Here are 13 crystals that contain mercury, with their minimum optical phonon frequency, mean nearest-neighbour distance and maximum zone-centre phonon frequency without LO shift as calculated with SevenNet-l3i5 using SevenNet.

| crystal | structure | min. optical phonon at Γ (cm⁻¹) | mean nearest-neighbour distance (Å) | max. phonon at Γ, no LO shift (cm⁻¹) |
|---|---|---|---|---|
| HgSO4 | F-43m | -142.1 | 1.6062 | 1027.1 |
| GaHgSbS | R3m | 32.2 | 2.5025 | 274.3 |
| MgHg2S3 | P3m1 | 24.9 | 2.5341 | 324.6 |
| BaHgS2 | R-3m | 49.6 | 2.5486 | 336.7 |
| AlInHgTe2Se2 | C2 | 33.1 | 2.5840 | 328.3 |
| Cd2HgSeS2 | P3m1 | 26.3 | 2.5933 | 264.1 |
| Cd3HgSeS3 | Pm | 27.1 | 2.5939 | 262.1 |
| Cd2Hg2SeS3 | Cm | 24.6 | 2.6028 | 261.6 |
| MgZnHgSe3 | P3m1 | -64.5 | 2.7494 | 211.9 |
| Hg4SeS3 | C2/m | -103.1 | 2.7669 | 213.6 |
| Hg5Te3Se2 | R3m | 14.9 | 2.7832 | 150.2 |
| Zn2CdHg3Te6 | P3m1 | 16.1 | 2.7862 | 154.1 |
| HgTe | wurtzite | 20.9 | 2.8837 | 126.2 |

HgTe tops the list for mean nearest-neighbour distance with 2.8837 Å, while HgSO4 comes last with 1.6062 Å. By and large, the larger the mean nearest-neighbour distance, the lower the maximum zone-centre phonon frequency without LO shift. BaHgS2 and GaHgSbS go against this tendency. BaHgS2 has the larger mean nearest-neighbour distance (2.5486 Å against 2.5025 Å), yet its maximum zone-centre phonon frequency without LO shift is higher than that of GaHgSbS: 336.7 cm⁻¹ compared with 274.3 cm⁻¹.

Among the phonon frequencies listed, negative values mark imaginary frequencies, and those indicate that the structure is not stable in its present form.